The following 18 crystals that contain carbon were calculated with SevenNet-l3i5. The program was SevenNet. The table shows their bulk modulus, transverse speed of sound and density.

```
crystal              bulk modulus (GPa)  transverse speed of sound (km/s)  density (g/cm³)
Mg2Se3C2O3 (C2)                   26.37                               1.7              2.9
Nb2GeC (P3m1)                    114.69                               1.9              6.6
Si3Sn2C (P321)                    64.50                               2.1              4.4
ZrW3C4 (R-3m)                    305.30                               2.2             13.0
WMoC (I-4m2)                     235.84                               2.5             12.8
Ta2NbC3 (P3)                     247.90                               2.6             11.2
Mo6C5 (C2/m)                     250.57                               2.9              8.5
TiTaSiC (R3m)                    162.70                               2.9              8.4
HfNbAlC (P3m1)                   148.62                               2.9              8.2
Nb8C5 (R-3m)                     187.60                               3.4              7.5
Hf3Nb4C3N4 (Cm)                  256.27                               3.5             10.2
Si3GeSn2C4 (R3m)                 142.00                               3.7              5.0
Ti3Nb3Al2C4 (P-3m1)              180.09                               4.0              5.5
NbVSi3C5 (P3m1)                  188.97                               4.0              4.2
TiSiC2 (P6_3mc)                  165.42                               4.0              3.5
Si11C (P3m1)                      93.88                               4.4              2.4
Ti6TaWC8 (P2/m)                  258.81                               4.6              7.5
Si7PbC8 (P3m1)                   197.80                               4.8              4.6
```

At the top of the range lies ZrW3C4, with a density of 13.0 g/cm³. At the bottom lies Si11C, with 2.4 g/cm³. A trend is visible. Crystals with a higher bulk modulus mostly show a higher density. Not every pair follows this. Si7PbC8 has a bulk modulus of 197.80 GPa, and HfNbAlC one of 148.62 GPa. The density of Si7PbC8 is lower, however, at 4.6 g/cm³ compared with 8.2 g/cm³. Take TiTaSiC, with a bulk modulus of 162.70 GPa, and TiSiC2, with 165.42 GPa. The two are close. The density, at 8.4 g/cm³ and 3.5 g/cm³, is not.